Calculated band gaps of crystals that contain oxygen

The table lists the band gaps of 9 crystals that contain oxygen. The values were calculated with PBE in CP2K. The mean atomic mass was not computed in the calculations. It is derived from the formula.

| crystal | structure | band gap (eV) | mean atomic mass (u) |
|---|---|---|---|
| BaSrHfSnO6 | F-43m | 3.465 | 62 |
| Ba2HfCrO6 | P4/mmm | 0.000 | 60 |
| La3Ge2N3O4 | I-4m2 | 0.232 | 56 |
| BaSrHfTiO6 | Pmm2 | 2.398 | 55 |
| BaZr2SnO6 | P4/mmm | 2.977 | 53 |
| BaSrTi2O6 | I4mm | 1.786 | 42 |
| CdAs2O6 | P-31m | 1.553 | 40 |
| TiVO4 | Imm2 | 0.000 | 27 |
| SiCO4 | C222_1 | 6.917 | 17 |

The band gap does not follow the mean atomic mass in any clear way here.

The calculations say nothing about whether every crystal here can be made. Some have so far been described only on paper.